### Computed band gap, net spin moment per atom and mean nearest-neighbour distance for a set of crystals of four elements

The table lists the band gap, net spin moment per atom and mean nearest-neighbour distance of 6 crystals of four elements, calculated with PBE in the unnamed plane-wave code. Unlike the other columns, the mean atomic mass is fixed by the formula and was not calculated.

```
crystal	band gap (eV)	mean atomic mass (u)	net moment per atom (μB)	mean nearest-neighbour distance (Å)
Al2FeBiO6 (R3)	0.8	41	0.500	1.963
MnFe4Co2Pt (P4/mmm)	0.0	74	2.109	2.475
GaFeAs2O6 (R3m)	0.6	37	0.500	1.851
Cs4PtRuF12 (P-3m1)	0.0	59	0.111	2.237
Ca4Mn2In2O11 (P4/mmm)	0.0	36	0.316	2.076
Mn3Zn2Co6Sb (P-3m1)	0.0	64	1.060	2.455
```

The mean nearest-neighbour distance is largest for MnFe4Co2Pt, at 2.475 Å, and smallest for GaFeAs2O6, at 1.851 Å. Crystals with a higher mean atomic mass generally have a larger mean nearest-neighbour distance as well, though not without exception. Compare Al2FeBiO6 and Ca4Mn2In2O11: the mean atomic mass is higher for Al2FeBiO6 (41 u as opposed to 36 u), yet the mean nearest-neighbour distance of Al2FeBiO6 is smaller, at 1.963 Å against 2.076 Å. With PBE, calculated band gaps typically fall short of the measured ones.